A table of gap between filled and empty levels and defect formation energy for tellurium vacancies

We report the gap between filled and empty levels and defect formation energy of 10 tellurium vacancies, calculated at the PBEsol level with Quantum ESPRESSO.

```json
[
  {"crystal": "MgZn2Te3", "crystal structure": "P-4m2", "defect": "Te vacancy (site 1 of 4), cell of 23 atoms", "gap between filled and empty levels (eV)": 1.27, "defect formation energy (eV)": 2.837},
  {"crystal": "ZnTe", "crystal structure": "P6_3mc", "defect": "Te vacancy (site 2 of 2), cell of 31 atoms", "gap between filled and empty levels (eV)": 1.10, "defect formation energy (eV)": 3.040},
  {"crystal": "ZnCdTe2", "crystal structure": "P3m1", "defect": "Te vacancy (next to 1 Cd and 3 Zn), cell of 35 atoms", "gap between filled and empty levels (eV)": 1.07, "defect formation energy (eV)": 2.687},
  {"crystal": "MgHg2Te3", "crystal structure": "P3m1", "defect": "Te vacancy (next to 4 Hg), cell of 23 atoms", "gap between filled and empty levels (eV)": 0.35, "defect formation energy (eV)": 1.440},
  {"crystal": "BiSbTe3", "crystal structure": "–", "defect": "Te vacancy (next to 1 Bi and 2 Sb), sheet, cell of 19 atoms", "gap between filled and empty levels (eV)": 0.31, "defect formation energy (eV)": 1.346},
  {"crystal": "MgMnTe2", "crystal structure": "P3m1", "defect": "Te vacancy (site 6 of 6), cell of 35 atoms", "gap between filled and empty levels (eV)": 0.19, "defect formation energy (eV)": 3.566},
  {"crystal": "GeTe", "crystal structure": "Cm", "defect": "Te vacancy, −1.6% biaxial strain in the (10-10) plane, cell of 31 atoms", "gap between filled and empty levels (eV)": 0.11, "defect formation energy (eV)": 1.945},
  {"crystal": "Cd3HgTe2Se2", "crystal structure": "P3m1", "defect": "Te vacancy (next to 1 Cd and 3 Hg), cell of 31 atoms", "gap between filled and empty levels (eV)": 0.06, "defect formation energy (eV)": 1.841},
  {"crystal": "InSbTe3", "crystal structure": "–", "defect": "Te vacancy (next to 2 In and 1 Sb), sheet, cell of 19 atoms", "gap between filled and empty levels (eV)": 0.00, "defect formation energy (eV)": 1.092},
  {"crystal": "Be2Hg5Te7", "crystal structure": "R3m", "defect": "Te vacancy (site 1 of 7), cell of 41 atoms", "gap between filled and empty levels (eV)": 0.00, "defect formation energy (eV)": 1.274}
]
```

Where the defect formation energy is higher, the gap between filled and empty levels is usually larger too. An exception is the Te vacancy in MgMnTe2, whose defect formation energy of 3.566 eV exceeds that of the Te vacancy in ZnCdTe2 (2.687 eV), yet whose gap between filled and empty levels (0.19 eV) is smaller than that of the Te vacancy in ZnCdTe2 (1.07 eV). A mean defect formation energy of 2.855 eV is found for the 3 crystals that contain zinc. The remaining crystals average 1.786 eV. Among all entries, the Te vacancy in MgMnTe2 has the highest defect formation energy at 3.566 eV, while the Te vacancy in InSbTe3 has the lowest at 1.092 eV.

All defects are neutral, and their energies refer to atoms exchanged with the pure elements.